## Computed density and lattice parameter a for a set of crystals with the antifluorite structure

We calculated the density and lattice parameter a of 10 crystals with the antifluorite structure with r2SCAN in GPAW. The results are collected in the table below. Unlike the other columns, the mean atomic mass is fixed by the formula and needs no calculation.

```
crystal  mean atomic mass (u)  density (g/cm³)   a (Å)
Hf2Ni                     139            11.66  6.1875
Ag2O                       77             8.26  5.7126
Cu2Ge                      67             7.41  5.6361
Co2P                       50             7.35  5.1244
Cd2Ge                      99             7.14  6.5150
Cu2Se                      69             7.04  5.7929
Cd2Si                      84             6.37  6.4113
V2Co                       54             6.33  5.5268
In2Sn                     116             6.29  7.1668
Be2B                       10             1.98  4.5868
```

In2Sn has the largest lattice parameter a, 7.1668 Å. Be2B has the smallest, 4.5868 Å. The table shows a tendency for the mean atomic mass to increase with the lattice parameter a. Some crystals do not fit this tendency. Compare Cd2Ge and Hf2Ni. Cd2Ge has the larger lattice parameter a, 6.5150 Å against 6.1875 Å. Its mean atomic mass, however, is lower: 99 u against 139 u.